## Calculated band gaps of crystals that contain silicon

Take 9 crystals that contain silicon. Their band gaps, as listed below, were obtained from HSE06 calculations in Quantum ESPRESSO 7.5. The structures were relaxed beforehand. That was done with r2SCAN. Keep in mind that the mean atomic mass is not computed. It is fixed by the formula.

| crystal | band gap (eV) | mean atomic mass (u) |
|---|---|---|
| CaAgAuSiS4 (C2) | 1.7 | 62.7 |
| CrSi2 (P6_222) | 1.2 | 36.1 |
| Zr3Si3N8 (R3) | 3.6 | 33.6 |
| MgSiP2 (I-42d) | 2.0 | 28.6 |
| TiSi2C3 (P3m1) | 2.0 | 23.3 |
| TiSiO4 (I4_1md) | 3.3 | 23.3 |
| SiC (P6_3mc) | 3.2 | 20.0 |
| SiO2 (P4_2/mnm) | 7.6 | 20.0 |
| SiO2 (P3_221) | 7.7 | 20.0 |

In the table, SiO2 (P3_221) has the largest band gap. That value is 7.7 eV. At the other end sits CrSi2, with 1.2 eV. Put the mean atomic mass next to the band gap. Where the mean atomic mass is higher, the band gap is mostly smaller. Compare Zr3Si3N8 with TiSi2C3. The mean atomic mass is 33.6 u for Zr3Si3N8 and 23.3 u for TiSi2C3. The band gap is 3.6 eV for Zr3Si3N8 and 2.0 eV for TiSi2C3. So here the trend breaks, since the band gap of Zr3Si3N8 is larger. Now split the table. 3 crystals contain oxygen. Their mean band gap is 6.2 eV. The others average 2.3 eV.